# A survey of crystals that contain magnesium: computed transverse speed of sound and mean nearest-neighbour distance

The following table reports calculated values of the transverse speed of sound and mean nearest-neighbour distance for 11 crystals that contain magnesium, obtained at the PBEsol level in VASP.

| crystal | structure | transverse speed of sound (km/s) | mean nearest-neighbour distance (Å) |
|---|---|---|---|
| Mg4TiSiO8 | P3m1 | 4.2 | 1.821 |
| MgTiO3 | R-3 | 4.8 | 1.901 |
| MgZnTe2O8 | P2 | 3.5 | 1.929 |
| MgTiZnSnO6 | R3 | 3.4 | 1.957 |
| Mg3HgS4 | P-4m2 | 2.2 | 2.458 |
| MgZnSe2 | R3m | 2.2 | 2.473 |
| MgZn3CdSe5 | Imm2 | 2.1 | 2.481 |
| MgZr2As3Cl | P4/mmm | 2.9 | 2.632 |
| Mg2SnSe3 | Immm | 2.6 | 2.746 |
| MgAu3 | Cu3Au type | 1.4 | 2.881 |
| K4Mg4SbAs3 | I4mm | 2.4 | 2.979 |

Of the crystals in the table, MgTiO3 has the highest transverse speed of sound, at 4.8 km/s, while MgAu3 has the lowest, at 1.4 km/s. Taken together, the entries show the transverse speed of sound falling as the mean nearest-neighbour distance grows in most cases, so that a larger mean nearest-neighbour distance mostly goes with a lower transverse speed of sound. One pair that goes against it is MgZr2As3Cl and Mg3HgS4. Although MgZr2As3Cl has the larger mean nearest-neighbour distance, 2.632 Å compared with 2.458 Å, its transverse speed of sound of 2.9 km/s is higher than the 2.2 km/s of Mg3HgS4. Averaged over the 3 crystals that contain titanium, the transverse speed of sound is 4.1 km/s, while the other crystals average 2.4 km/s.